### Density of states near the Fermi level, mean nearest-neighbour distance and surface energy computed for films with (101) faces that contain silicon

VASP was used to calculate the density of states near the Fermi level, mean nearest-neighbour distance and surface energy of 10 films with (101) faces that contain silicon with PBEsol, and the results were entered in the table.

| crystal | crystal structure | film | DOS within 0.2 eV of the Fermi level (states/eV per atom) | mean nearest-neighbour distance (Å) | surface energy (J/m²) |
|---|---|---|---|---|---|
| CoNiSi4(101) | P4/mmm | 12.3 Å | 0.3 | 2.28 | 1.56 |
| NiRuSi4(101) | P4/mmm | 6.4 Å | 0.4 | 2.31 | 1.30 |
| TiNiSi4(101) | P4/mmm | 12.6 Å | 0.5 | 2.36 | 1.60 |
| Pt2Si(101) | I4/mmm | 6.6 Å | 0.2 | 2.40 | 1.49 |
| NiSi(101) | P4/mmm | 10.1 Å | 0.4 | 2.40 | 0.83 |
| Nb4CoSi(101) | P4/mcc | 7.7 Å | 1.1 | 2.51 | 2.71 |
| Re2Si(101) | I4/mmm | 11.1 Å | 0.7 | 2.51 | 3.62 |
| WSi2(101) | I4/mmm | 5.9 Å | 0.6 | 2.53 | 2.51 |
| WMoSi4(101) | P4/mmm | 8.9 Å | 0.5 | 2.54 | 2.49 |
| Ta2Si(101) | I4/mcm | 7.8 Å | 0.8 | 2.57 | 2.84 |

The mean nearest-neighbour distance ranged from 2.28 Å for CoNiSi4(101) to 2.57 Å for Ta2Si(101). Crystals with a larger mean nearest-neighbour distance tended to have a higher density of states near the Fermi level as well. Not every crystal followed this tendency. Pt2Si(101), with a mean nearest-neighbour distance of 2.40 Å, had a larger mean nearest-neighbour distance than NiRuSi4(101) (2.31 Å), yet its density of states near the Fermi level of 0.2 states/eV per atom was lower than the 0.4 states/eV per atom of NiRuSi4(101).